Computed values of the minimum direct gaps are given for 8 crystals of space group Imm2. We used HSE06@PBE within GPAW. Before computing these properties, we relaxed each structure with r2SCAN. We list the mean atomic mass for reference. It derives from the formula, not from the calculations.

| crystal | mean atomic mass (u) | minimum direct gap (eV) |
|---|---|---|
| ZnCd2Te3 | 112.2 | 1.51 |
| Cd3SeS2 | 80.1 | 1.69 |
| Zn2BeTeS2 | 55.2 | 2.33 |
| Cd2PbTe2Se | 127.7 | 1.61 |
| Ga5As4P | 67.9 | 1.50 |
| Cd2SiH2O5 | 33.5 | 4.12 |
| MgCd2S3 | 57.6 | 2.66 |
| ZnCdHgTe3 | 126.9 | 0.96 |

The minimum direct gap spans from 0.96 eV for ZnCdHgTe3 to 4.12 eV for Cd2SiH2O5. Crystals with a larger minimum direct gap tend to have a lower mean atomic mass. The trend is not strict. Cd2PbTe2Se and Ga5As4P run against this trend. Cd2PbTe2Se has the larger minimum direct gap (1.61 eV against 1.50 eV). Yet its mean atomic mass is higher (127.7 u against 67.9 u). The mean minimum direct gap is 1.60 eV over the 4 crystals that contain tellurium. It is 2.49 eV over the remaining crystals. Consider ZnCd2Te3 and Ga5As4P. Their minimum direct gaps are close (1.51 eV and 1.50 eV). Their mean atomic masses are clearly different (112.2 u and 67.9 u).